This table gives calculated values of the density and lattice parameter a for 9 crystals of space group P-3m1 that contain tin, obtained with MS2 in VASP. Unlike the calculated properties, the mean atomic mass requires nothing beyond the formula.

| crystal | density (g/cm³) | mean atomic mass (u) | a (Å) |
|---|---|---|---|
| Li2SnN2 | 5.38 | 32 | 3.2447 |
| Co5CuSn6 | 8.90 | 89 | 3.8943 |
| CuAg5Sn6 | 8.44 | 110 | 4.2819 |
| CoCuSn2 | 8.74 | 90 | 3.9636 |
| GeSn2Te3 | 6.60 | 115 | 4.3072 |
| Ni5CuSn6 | 8.80 | 89 | 3.9515 |
| CuAu5Sn6 | 11.37 | 147 | 4.2789 |
| SiSn | 4.54 | 73 | 4.2005 |
| CuPd5Sn6 | 9.36 | 109 | 4.0402 |

The lattice parameter a is largest for GeSn2Te3 (4.3072 Å) and smallest for Li2SnN2 (3.2447 Å). In most of the table, where the lattice parameter a is larger, the mean atomic mass is higher as well. SiSn and CoCuSn2 run against this tendency. Although the lattice parameter a of SiSn is larger, 4.2005 Å as against 3.9636 Å, its mean atomic mass (73 u) is lower than that of CoCuSn2 (90 u).